Volume per atom, elastic constant C44, elastic constant C11 and elastic constant C12 for a set of crystals of space group P3m1 that contain germanium

Below are volume per atom, elastic constant C44, elastic constant C11 and elastic constant C12 of 9 crystals of space group P3m1 that contain germanium, calculated with MACE-MPA-0 using MACE.

| crystal | volume per atom (Å³) | C44 (GPa) | C11 (GPa) | C12 (GPa) |
|---|---|---|---|---|
| TiCo6Si3Ge3 | 12.5 | 81 | 292.99 | 116.09 |
| MgGePN | 16.7 | 30 | 170.68 | 73.46 |
| NbSi3Ge2C2 | 14.5 | 23 | 205.05 | 101.16 |
| MgGeAsN | 18.2 | 23 | 157.23 | 65.83 |
| Mg4HfGeO8 | 11.9 | 22 | 139.91 | 72.40 |
| TaGaGeC | 16.8 | 21 | 116.25 | 83.54 |
| MgGeSbN | 21.2 | 18 | 93.05 | 39.49 |
| LiMgGa2Ge2 | 18.8 | 16 | 44.11 | 59.15 |
| MgGeBiN | 22.6 | 8 | 58.96 | 29.46 |

The highest elastic constant C44 in the table belongs to TiCo6Si3Ge3, at 81 GPa, and the lowest to MgGeBiN, at 8 GPa. Crystals with a higher elastic constant C11 mostly have a higher elastic constant C44 as well. Compare NbSi3Ge2C2 with MgGePN. NbSi3Ge2C2 has the higher elastic constant C11, 205.05 GPa against 170.68 GPa, and still its elastic constant C44 of 23 GPa is lower than the 30 GPa of MgGePN. The series MgGePN 30 GPa, MgGeAsN 23 GPa, MgGeSbN 18 GPa, MgGeBiN 8 GPa replaces one element by the next one down its group. The elastic constant C44 drops at each step.